This section reports calculated density, band gap, minimum optical phonon frequency and maximum zone-centre phonon frequency without LO shift for 8 crystals that contain magnesium. All values were obtained with PBEsol as implemented in the unnamed plane-wave code.

| crystal | structure | density (g/cm³) | band gap (eV) | min. optical phonon at Γ (cm⁻¹) | max. phonon at Γ, no LO shift (cm⁻¹) |
|---|---|---|---|---|---|
| MgAl2O4 | spinel | 3.5 | 5.20 | 254.2 | 741.9 |
| MgZnS2 | I-42d | 3.1 | 2.68 | 97.0 | 352.4 |
| MgTe | P4_2/mnm | 3.6 | 2.34 | 12.7 | 273.1 |
| MgZnCd2Te4 | Amm2 | 5.3 | 0.96 | 29.0 | 256.6 |
| MgHgO2 | P3m1 | 7.4 | 0.00 | 34.8 | 562.5 |
| MgAg2SnSe4 | I-42m | 5.2 | 0.00 | 30.2 | 273.8 |
| MgCdPb2N4 | I-4 | 7.9 | 0.00 | 93.2 | 533.3 |
| MgWS4 | P2/c | 4.7 | 0.00 | 46.6 | 447.9 |

As a rule, the crystals whose band gap is larger are those whose density is lower. The tendency is not without exceptions. One departure from the trend concerns MgZnCd2Te4 and MgWS4. With a band gap of 0.96 eV, MgZnCd2Te4 lies above MgWS4 at 0.00 eV, but its density, 5.3 g/cm³, is higher than that of MgWS4, 4.7 g/cm³. The density ranges from 3.1 g/cm³ for MgZnS2 to 7.9 g/cm³ for MgCdPb2N4.